**Results for crystals of space group Pm-3m: volume per atom, Young's modulus and elastic constant C12**

Below are calculated volume per atom, Young's modulus and elastic constant C12 for 9 crystals of space group Pm-3m. The values come from AM05 calculations run in VASP 6.6.1.

| crystal | volume per atom (Å³) | Young's modulus (GPa) | C12 (GPa) |
|---|---|---|---|
| Sb | 28.7 | 63.07 | 17.0 |
| Sn | 28.0 | 35.64 | 17.1 |
| TaMo3C4 | 10.3 | 496.67 | 162.1 |
| LaB6 | 10.1 | 321.42 | 25.4 |
| YB6 | 9.7 | 208.06 | 30.5 |
| La3ZrO | 25.1 | 84.02 | 49.1 |
| BaB6 | 10.9 | 308.44 | 25.8 |
| TaV3C4 | 9.4 | 560.32 | 128.2 |
| La3SnO | 24.9 | 100.35 | 46.2 |

A higher Young's modulus mostly goes with a smaller volume per atom. TaMo3C4 has a higher Young's modulus than YB6, 496.67 GPa against 208.06 GPa, but a larger volume per atom, 10.3 Å³ against 9.7 Å³. This runs against the trend.